Results for crystals that contain carbon: volume per atom and density

For 15 crystals that contain carbon, the volume per atom and density were calculated with SevenNet-l3i5 using SevenNet, and the results are given below. The column for mean atomic mass was derived from the chemical formula, not calculated.

```json
[
  {"crystal": "TiCO4", "structure": "Pmn2_1", "mean atomic mass (u)": 20.65, "volume per atom (Å³)": 13.637, "density (g/cm³)": 2.51},
  {"crystal": "NbSi3C4", "structure": "P3m1", "mean atomic mass (u)": 28.15, "volume per atom (Å³)": 11.361, "density (g/cm³)": 4.11},
  {"crystal": "Ti3NbAl2C2", "structure": "P-6m2", "mean atomic mass (u)": 39.31, "volume per atom (Å³)": 14.191, "density (g/cm³)": 4.60},
  {"crystal": "V2SiC", "structure": "R-3m", "mean atomic mass (u)": 35.49, "volume per atom (Å³)": 11.519, "density (g/cm³)": 5.12},
  {"crystal": "ZrTi2C", "structure": "Cmmm", "mean atomic mass (u)": 49.74, "volume per atom (Å³)": 15.898, "density (g/cm³)": 5.20},
  {"crystal": "SiSnC2", "structure": "P3m1", "mean atomic mass (u)": 42.70, "volume per atom (Å³)": 13.225, "density (g/cm³)": 5.36},
  {"crystal": "Zr3AlC2", "structure": "P6_3/mmc", "mean atomic mass (u)": 54.11, "volume per atom (Å³)": 16.100, "density (g/cm³)": 5.58},
  {"crystal": "CrC", "structure": "rock salt", "mean atomic mass (u)": 32.00, "volume per atom (Å³)": 8.645, "density (g/cm³)": 6.15},
  {"crystal": "TiNbC2", "structure": "P4/mmm", "mean atomic mass (u)": 41.20, "volume per atom (Å³)": 10.901, "density (g/cm³)": 6.28},
  {"crystal": "Zn2Sn2C3", "structure": "R3m", "mean atomic mass (u)": 57.74, "volume per atom (Å³)": 14.593, "density (g/cm³)": 6.57},
  {"crystal": "Zr2Mo2C3N", "structure": "R-3m", "mean atomic mass (u)": 53.05, "volume per atom (Å³)": 11.712, "density (g/cm³)": 7.52},
  {"crystal": "ScTaInC", "structure": "P-6m2", "mean atomic mass (u)": 88.18, "volume per atom (Å³)": 16.813, "density (g/cm³)": 8.71},
  {"crystal": "Hf2Ti3CN4", "structure": "R3m", "mean atomic mass (u)": 56.86, "volume per atom (Å³)": 10.636, "density (g/cm³)": 8.88},
  {"crystal": "ZrTaCN", "structure": "R3m", "mean atomic mass (u)": 74.55, "volume per atom (Å³)": 11.841, "density (g/cm³)": 10.45},
  {"crystal": "Hf2CN", "structure": "C2/m", "mean atomic mass (u)": 95.75, "volume per atom (Å³)": 12.170, "density (g/cm³)": 13.06}
]
```

Hf2CN had the highest density in the table (13.06 g/cm³), and TiCO4 had the lowest density (2.51 g/cm³). A higher density generally went together with a higher mean atomic mass.

CrC and ZrTi2C did not follow this tendency. CrC had the higher density of the two (6.15 g/cm³ against 5.20 g/cm³), but its mean atomic mass of 32.00 u was lower than the 49.74 u of ZrTi2C. ZrTi2C had heavier atoms than CrC, yet it was less dense. The reason was the volume per atom, which was 15.898 Å³ for ZrTi2C and 8.645 Å³ for CrC. A similar density did not mean a similar mean atomic mass: ScTaInC and Hf2Ti3CN4 had 8.71 g/cm³ and 8.88 g/cm³, yet 88.18 u and 56.86 u. The mean density was 9.98 g/cm³ for the 4 crystals that contain nitrogen, and 5.47 g/cm³ for the rest. Calculations of this kind did not show whether all of these crystals can be made, and some exist only on paper.